# Crystals of two elements, calculated longitudinal speed of sound and bulk modulus

The table below lists the longitudinal speed of sound and bulk modulus of 16 crystals of two elements, as calculated with PET-OMAD-S in UPET 0.3.1.

| crystal | longitudinal speed of sound (km/s) | bulk modulus (GPa) |
|---|---|---|
| InCl (Cmcm) | 2.7 | 21.6 |
| InSe (Pnnm) | 2.9 | 30.1 |
| LiSb (P4/mmm) | 3.4 | 40.0 |
| SrPd (Cmcm) | 3.3 | 41.7 |
| HgS (wurtzite) | 3.2 | 58.3 |
| HfAl (Cmcm) | 4.9 | 112.2 |
| SiP2 (Pa-3) | 8.0 | 115.3 |
| RuSb2 (Pnnm) | 4.8 | 115.6 |
| PdAs2 (Pa-3) | 4.9 | 119.1 |
| RhTe (NiAs type) | 4.3 | 134.6 |
| TiP (rock salt) | 7.5 | 145.2 |
| HfNi (Cmcm) | 4.1 | 146.1 |
| TiO2 (rutile) | 8.8 | 217.8 |
| MnSi (CsCl type) | 7.5 | 233.4 |
| NbW3 (Fm-3m) | 4.8 | 257.5 |
| RhRu3 (Cu3Au type) | 6.8 | 309.9 |

In this set, the bulk modulus is highest for RhRu3 and lowest for InCl, with values of 309.9 GPa and 21.6 GPa. A higher bulk modulus tends to go with a higher longitudinal speed of sound in this table.

An exception is found in NbW3 and SiP2: NbW3 has the higher bulk modulus of the two (257.5 GPa against 115.3 GPa), yet its longitudinal speed of sound is lower than that of SiP2 (4.8 km/s against 8.0 km/s). A further exception is given by HfNi and HfAl. The higher bulk modulus is found for HfNi (146.1 GPa against 112.2 GPa), yet its longitudinal speed of sound (4.1 km/s) is lower than that of HfAl (4.9 km/s). TiP (bulk modulus 145.2 GPa, longitudinal speed of sound 7.5 km/s) and HfNi (bulk modulus 146.1 GPa, longitudinal speed of sound 4.1 km/s) agree closely in the first property but not in the second.